For 12 crystals that contain mercury, the following table gives the elastic constant C33 and mean nearest-neighbour distance as calculated with PET-MAD-S 1.6 in UPET.

```
crystal      structure  C33 (GPa)  mean nearest-neighbour distance (Å)
CdHgTeS           P3m1       77.9                               2.6354
MgHg2AsP          P3m1       82.8                               2.7048
HgPb3S4           R-3m       84.8                               2.9168
MgHg4S5          I-4m2       63.1                               2.5350
Cd4HgSe5         I-4m2       58.2                               2.6593
HgTe            P3_121       27.5                               2.6995
HgZnTe2            R3m       81.7                               2.6960
Cd3HgTe3Se         R3m       67.0                               2.7764
Zn4HgS5          I-4m2       96.6                               2.3599
Cd3Hg5S8          P3m1       83.9                               2.5578
CdHg2Se3          P3m1       74.5                               2.6701
Mg2Cd2HgSe5       P3m1       75.9                               2.6184
```

The mean nearest-neighbour distance ranges from 2.3599 Å for Zn4HgS5 up to 2.9168 Å for HgPb3S4. In this table, the mean nearest-neighbour distance and the elastic constant C33 show no clear relation to each other. The mean nearest-neighbour distance of MgHg2AsP, 2.7048 Å, is very close to that of HgTe, 2.6995 Å. Their elastic constant C33 is not: 82.8 GPa for MgHg2AsP and 27.5 GPa for HgTe.